**Computed gap between filled and empty levels and maximum shift of a host atom across point defects in crystals that contain silicon**

This entry collects 11 point defects in crystals that contain silicon. For each one, the gap between filled and empty levels and maximum shift of a host atom were calculated with r2SCAN, and the runs were done in VASP.

```
crystal    crystal structure                                                           defect  gap between filled and empty levels (eV)  max. shift of a host atom (Å)
W2MoSi6                 C222  W-on-Si antisite (next to 3 Mo, 5 Si and 2 W), cell of 36 atoms                                       0.0                          0.069
LiGaSiO4                C2/m                                     Li vacancy, cell of 27 atoms                                       0.0                          0.076
Si3GeO8                 Cmmm                        O vacancy (site 3 of 3), cell of 23 atoms                                       3.4                          0.079
BeSiAs2                I-42d                              Si-on-Be antisite, cell of 32 atoms                                       0.0                          0.113
Si5C3                  P-43m                C-on-Si antisite (next to 4 Si), cell of 32 atoms                                       0.0                          0.250
SiSn                    Imm2                       Si vacancy (site 1 of 3), cell of 29 atoms                                       0.0                          0.398
Si                  P6_3/mmc                                 H interstitial, cell of 37 atoms                                       0.0                          0.424
Si5Sn3                  Cmm2             Sn vacancy (next to 3 Si and 1 Sn), cell of 31 atoms                                       0.0                          0.716
BaSi2                 P4_332                                Si interstitial, cell of 25 atoms                                       0.1                          1.259
LaScSi2O7                 C2                                La interstitial, cell of 34 atoms                                       0.8                          1.768
Si3Ge2                  R-3m                       Si vacancy (site 2 of 3), cell of 29 atoms                                       0.0                          2.197
```

Of all entries, the Si vacancy in Si3Ge2 has the largest maximum shift of a host atom (2.197 Å) and the W-on-Si antisite in W2MoSi6 has the smallest maximum shift of a host atom (0.069 Å). Within this table, the maximum shift of a host atom and the gap between filled and empty levels look unrelated.